The data cover 8 films that contain oxygen. For each one the table gives the minimum direct gap and electron affinity. We calculated them with HSE06, using VASP 6.6.1. Structure relaxation was done with PBE prior to the calculations listed here.

| crystal | crystal structure | film | minimum direct gap (eV) | electron affinity (eV) |
|---|---|---|---|---|
| SrCeO3(11-20) | P3m1 | 3.9 Å | 3.81 | 1.659 |
| BiVO4(110) | I4_1/amd | 10.5 Å | 3.93 | 4.800 |
| Si2SeC2O7(010) | – | 8 Å, Se at the surface | 3.69 | 3.191 |
| TiO2(10-11) | P3_121 | 3.9 Å | 4.11 | 4.397 |
| ZrTiO4(100) | – | 8 Å, O at the surface | 4.81 | 3.324 |
| MgZnO2(110) | P4/mmm | 6.4 Å | 4.00 | 2.886 |
| ZnBeO2(11-20) | P3m1 | 8.9 Å | 4.08 | 3.027 |
| LaLuO3(11-20) | P3m1 | 3.8 Å | 4.27 | 1.372 |

In this table, the electron affinity says little about the minimum direct gap.